**Survey of crystals of two elements: minimum direct gaps**

For 18 crystals of two elements, the minimum direct gaps were calculated with sX-LDA, using VASP 6.6.1. The table collects the results. The structures used here come from an earlier relaxation with r2SCAN. No calculation enters the mean atomic mass, which is fixed by the formula of each crystal.

| crystal | structure | mean atomic mass (u) | minimum direct gap (eV) |
|---|---|---|---|
| ZnS | rock salt | 48.7 | 3.16 |
| HgS | P3_221 | 116.3 | 2.03 |
| CdTe | zinc blende | 120.0 | 1.18 |
| CaF2 | Pnnm | 26.0 | 8.93 |
| Y2O3 | P-3m1 | 45.2 | 5.70 |
| MgC2 | rutile | 16.1 | 3.53 |
| HgTe | P3_221 | 164.1 | 1.03 |
| Ga2Se3 | Cc | 75.3 | 1.77 |
| HgSe | P3_221 | 139.8 | 1.40 |
| AlN | R3m | 20.5 | 5.15 |
| Be2C | antifluorite | 10.0 | 4.87 |
| K2O | antifluorite | 31.4 | 3.19 |
| MgTe | P4_2/mnm | 76.0 | 2.65 |
| CaF2 | rutile | 26.0 | 8.92 |
| Rb2O | antifluorite | 62.3 | 2.94 |
| CdO | R3m | 64.2 | 0.97 |
| CaF2 | Pnma | 26.0 | 9.95 |
| Ca2C | antifluorite | 30.7 | 0.53 |

The minimum direct gap ranges from 0.53 eV for Ca2C to 9.95 eV for CaF2 (Pnma). There is a tendency for the mean atomic mass to be lower in crystals whose minimum direct gap is larger. MgTe and Ca2C go against the tendency. With 2.65 eV against 0.53 eV, the minimum direct gap of MgTe is larger, while its mean atomic mass, 76.0 u, is higher than that of Ca2C, 30.7 u. Changing one element down its group gives the series HgS 2.03 eV, HgSe 1.40 eV, HgTe 1.03 eV, in which the minimum direct gap falls at each step. A mean minimum direct gap of 9.27 eV holds for the 3 crystals that contain fluorine, against 2.67 eV for the rest.